# Crystals that contain nitrogen and their transverse speed of sound and elastic constant C44

Below are the transverse speed of sound and elastic constant C44 of 16 crystals that contain nitrogen. All values were calculated with PBE using the unnamed plane-wave code.

| crystal | transverse speed of sound (km/s) | C44 (GPa) |
|---|---|---|
| InN (wurtzite) | 2.8 | 47 |
| Sr3GaN3 (P6_3/m) | 2.9 | 37 |
| GaIn3N4 (P-43m) | 3.0 | 88 |
| Si2PbN4 (I-42d) | 3.6 | 120 |
| HfNbN2 (P-6m2) | 3.8 | 131 |
| Zr3N4 (Fd-3m) | 3.9 | 104 |
| ScAlGa2N4 (P-42m) | 4.0 | 104 |
| HfMoN2 (P-3m1) | 4.1 | 219 |
| GaN (wurtzite) | 4.2 | 89 |
| Nb2WCN2 (P3m1) | 4.6 | 227 |
| Al3In2N5 (R-3m) | 4.6 | 120 |
| Al2PN (P-4m2) | 4.8 | 86 |
| NbMo3C2N2 (P3m1) | 5.1 | 231 |
| Sc4InN5 (I4/mmm) | 5.1 | 144 |
| YSc3AlN5 (R3m) | 5.3 | 128 |
| BN (wurtzite) | 10.5 | 330 |

- Where the elastic constant C44 is higher, the transverse speed of sound is usually higher too.
- HfNbN2 and Al2PN go against this. The elastic constant C44 of HfNbN2 is higher (131 GPa versus 86 GPa), but its transverse speed of sound, 3.8 km/s, is lower than the 4.8 km/s of Al2PN.
- The same happens with Nb2WCN2 and YSc3AlN5. At 227 GPa, Nb2WCN2 has the higher elastic constant C44 (128 GPa for YSc3AlN5), and still its transverse speed of sound of 4.6 km/s is lower than the 5.3 km/s found for YSc3AlN5.
- The 4 crystals that contain gallium have a mean elastic constant C44 of 80 GPa, compared with 157 GPa for the rest.